### Crystals that contain oxygen: density and band gap

For 9 crystals that contain oxygen, the table gives the density and band gap as calculated with PBE+D3(BJ) in VASP 6.6.1.

| crystal | structure | density (g/cm³) | band gap (eV) |
|---|---|---|---|
| Ba7Ti8O24 | P1 | 5.5 | 0.0 |
| Ta4O | P4/mmm | 16.1 | 0.0 |
| Ag2O | Pn-3m | 7.2 | 0.0 |
| Al2Te2O | P-3m1 | 5.5 | 0.0 |
| CoO | R3m | 5.6 | 0.1 |
| SnPb3O4 | Pmm2 | 8.5 | 0.8 |
| SnO | Pmn2_1 | 6.0 | 1.3 |
| ZrO2 | fluorite | 6.2 | 3.4 |
| SiO2 | Fddd | 2.4 | 5.7 |

In this table, the density and the band gap show no clear relation. The density ranges from 2.4 g/cm³ for SiO2 to 16.1 g/cm³ for Ta4O.